Table lists 11 crystals that contain barium with static permittivity and volume per atom, calculated with PBE in the unnamed code.

\begin{tabular}{lrrr}
\hline
crystal & structure & static relative permittivity & volume per atom (Å³) \\
\hline
BaLiF3 & cubic perovskite & 19 & 13.144 \\
Ba2CaWO6 & I4/m & 31 & 15.147 \\
Ba2CaTeO6 & Fm-3m & 22 & 15.286 \\
BaBrF & P4/nmm & 10 & 26.121 \\
Ba2CaMoO6 & I4/m & 35 & 15.059 \\
Ba2ZnMoO6 & Fm-3m & 52 & 13.683 \\
Ba2IBrF2 & P2\_1/m & 11 & 28.183 \\
Ba2CaTeO6 & I4/m & 20 & 15.295 \\
Ba3MgNb2O9 & P-3m1 & 54 & 13.995 \\
Ba3Nb2ZnO9 & P-3m1 & 80 & 14.063 \\
BaF2 & Pnma & 14 & 18.573 \\
\hline
\end{tabular}

Crystals with a larger volume per atom mostly have a lower static permittivity. Exception: Ba2CaMoO6 has the larger volume per atom (15.059 Å³ vs 13.144 Å³ for BaLiF3), but its static permittivity is higher (35 vs 19). The 7 crystals that contain oxygen average 42 in static permittivity. The others average 14.

The results do not establish that all these crystals can be prepared. Several may exist only on paper.